## Density of states near the Fermi level, maximum shift of a host atom and outward shift of the neighbours of aluminium vacancies

Each row gives the calculated density of states near the Fermi level, maximum shift of a host atom and outward shift of the neighbours of one of 13 aluminium vacancies (PBEsol, GPAW 26.7.0).

```
crystal      crystal structure                                                                 defect  DOS within 0.4 eV of the Fermi level (states/eV per atom)  max. shift of a host atom (Å)  mean outward shift of neighbours (Å)
Zr2Al                   I4/mcm  Al vacancy, −0.8% biaxial strain in the (001) plane, cell of 23 atoms                                                      1.071                            0.0                                -0.010
MgAlB4                    Immm                                           Al vacancy, cell of 23 atoms                                                      0.214                            0.0                                 0.012
Y2AlSi2                   Immm  Al vacancy, +1.5% biaxial strain in the (001) plane, cell of 34 atoms                                                      0.513                            0.0                                -0.027
HfAl3                   I4/mmm                             Al vacancy (site 1 of 3), cell of 31 atoms                                                      0.285                            0.1                                -0.019
AlGaAu                    R-3m                                           Al vacancy, cell of 23 atoms                                                      0.343                            0.1                                 0.036
TiTaAl6                  P-6m2                             Al vacancy (site 2 of 2), cell of 23 atoms                                                      0.540                            0.1                                -0.024
Al5Ga                     C2/m                             Al vacancy (site 3 of 3), cell of 35 atoms                                                      0.401                            0.1                                -0.047
BaAl4                   I4/mmm                             Al vacancy (4-fold site), cell of 44 atoms                                                      0.301                            0.1                                -0.076
Al4Ga                     C2/m                   Al vacancy (next to 9 Al and 3 Ga), cell of 34 atoms                                                      0.400                            0.1                                -0.054
AlCu2Sn                  P-6m2                                           Al vacancy, cell of 31 atoms                                                      0.379                            0.1                                 0.062
Al2Cu                   I4/mcm                                           Al vacancy, cell of 23 atoms                                                      0.371                            0.1                                -0.026
TiAlCo4                  F-43m                                           Al vacancy, cell of 23 atoms                                                      1.272                            0.2                                -0.019
Ti2NbAl12Mo               Pmmm                             Al vacancy (site 3 of 6), cell of 31 atoms                                                      0.399                            0.2                                -0.055
```

The Al vacancy in TiAlCo4 has the highest density of states near the Fermi level in the table, 1.272 states/eV per atom, and the Al vacancy in MgAlB4 the lowest, 0.214 states/eV per atom. Here maximum shift of a host atom and density of states near the Fermi level vary without a clear connection. The 3 crystals that contain titanium average 0.737 states/eV per atom in density of states near the Fermi level, the others 0.428 states/eV per atom.